## Computed formation energy and band gap across crystals that contain bromine

For each of 16 crystals that contain bromine, the table gives the formation energy and band gap as calculated with r2SCAN in GPAW.

\begin{tabular}{lrrr}
\hline
crystal & structure & formation energy (eV/atom) & band gap (eV) \\
\hline
Na3ScBr4F2 & I4/mmm & -2.36 & 3.96 \\
CsCaIBr2 & P4/mmm & -2.24 & 4.80 \\
Cs3BrCl2 & P-3m1 & -2.20 & 5.10 \\
CsMgBr3 & R-3m & -2.01 & 4.54 \\
SrLi4Te2Br2 & P4/mmm & -1.49 & 2.84 \\
K2CuPbBr6 & Fm-3m & -1.30 & 0.00 \\
Cs2AgAuBr2Cl4 & Fmmm & -1.28 & 0.60 \\
TiZnBr6 & R-3 & -1.26 & 1.35 \\
KSn2Br5 & I4/mcm & -1.26 & 2.59 \\
CsAg2BrCl2 & Cmcm & -1.14 & 2.65 \\
TlPbBr3 & cubic perovskite & -1.04 & 1.81 \\
Na2PbPBr & Cmmm & -0.60 & 0.00 \\
Ag2BrCl & P3m1 & -0.54 & 1.53 \\
Ag2PdBr4 & P4/mmm & -0.45 & 0.62 \\
Ag3SBr & R32 & -0.27 & 0.74 \\
Ag2PbPBr & Cmmm & 0.02 & 0.00 \\
\hline
\end{tabular}

Splitting the table, the 4 crystals that contain lead give a mean band gap of 0.45 eV, and the rest give 2.61 eV. On the whole, the formation energy falls as the band gap rises. For Ag2BrCl and K2CuPbBr6 the order is different: Ag2BrCl has the larger band gap (1.53 eV versus 0.00 eV), while its formation energy (−0.54 eV/atom) is higher than that of K2CuPbBr6 (−1.30 eV/atom).